**A look at formation energy and maximum atomic spin moment in crystals that contain silicon**

Each of the 6 crystals that contain silicon in this table comes with its formation energy and maximum atomic spin moment, as calculated with PBE+U in VASP. Whether all of these crystals can be made remains an open question that calculations of this kind do not answer, and some exist only on paper.

```
crystal,structure,formation energy (eV/atom),max. spin moment of an atom (μB)
Fe3Si2O8,P2_1/c,-2.370,4.32
Li2Co5Si4O14,P-1,-2.360,2.74
Ba3CoSi2O8,P-3m1,-3.078,2.76
LiFeSi2O6,C2/c,-2.765,4.34
LiVSiO4,Cmcm,-2.848,1.90
CrAg5Si2O8,C2,-1.576,2.97
```

Of all the crystals here, LiFeSi2O6 has the largest maximum atomic spin moment (4.34 μB) and LiVSiO4 the smallest (1.90 μB). Sorting the crystals by maximum atomic spin moment does not bring any clear order to their formation energies. A similar maximum atomic spin moment does not guarantee a similar formation energy. Li2Co5Si4O14 and Ba3CoSi2O8 are close in maximum atomic spin moment (2.74 μB and 2.76 μB) yet differ clearly in formation energy (−2.360 eV/atom and −3.078 eV/atom).